Calculations with r2SCAN in the unnamed plane-wave code gave lattice parameter a, maximum zone-centre phonon frequency without LO shift and minimum optical phonon frequency for 13 crystals of space group Pm-3m that contain nitrogen. The results are listed below.

| crystal | a (Å) | max. phonon at Γ, no LO shift (cm⁻¹) | min. optical phonon at Γ (cm⁻¹) |
|---|---|---|---|
| YSc3N | 4.65 | 274 | 161 |
| Sc3InN | 4.45 | 477 | 153 |
| HfIn3N4 | 4.67 | 479 | 105 |
| ZrW3N4 | 4.39 | 503 | -382 |
| ZrHf3N4 | 4.54 | 521 | 145 |
| Sc3ZrN4 | 4.52 | 542 | 235 |
| Sc3NbN4 | 4.45 | 544 | 224 |
| Sc3InN4 | 4.54 | 546 | 166 |
| Sc3HfN4 | 4.50 | 549 | 198 |
| Sc3AlN4 | 4.41 | 576 | -114 |
| Sc3TiN4 | 4.42 | 578 | 225 |
| Ti4CN3 | 4.25 | 618 | 278 |
| ScAl3N4 | 4.19 | 724 | 261 |

Sorted by maximum zone-centre phonon frequency without LO shift, the crystals show a mostly falling lattice parameter a. A crystal with a higher maximum zone-centre phonon frequency without LO shift usually has a smaller lattice parameter a. Sc3HfN4 and ZrW3N4 break the trend. The maximum zone-centre phonon frequency without LO shift is higher for Sc3HfN4 (549 cm⁻¹) than for ZrW3N4 (503 cm⁻¹). The lattice parameter a is larger for Sc3HfN4 (4.50 Å) than for ZrW3N4 (4.39 Å). Sc3InN4 and Sc3InN likewise do not follow the tendency. For Sc3InN4, the maximum zone-centre phonon frequency without LO shift is 546 cm⁻¹. For Sc3InN, it is 477 cm⁻¹. The lattice parameter a is 4.54 Å for Sc3InN4 and 4.45 Å for Sc3InN. So Sc3InN4 has the higher maximum zone-centre phonon frequency without LO shift, but its lattice parameter a is larger. The series Sc3TiN4 4.42 Å, Sc3ZrN4 4.52 Å, Sc3HfN4 4.50 Å replaces one element by the next one down its group. The lattice parameter a neither rises nor falls all the way. Phonon frequencies are listed in the table. A negative value marks an imaginary frequency. An imaginary frequency means that the structure is not stable in this form.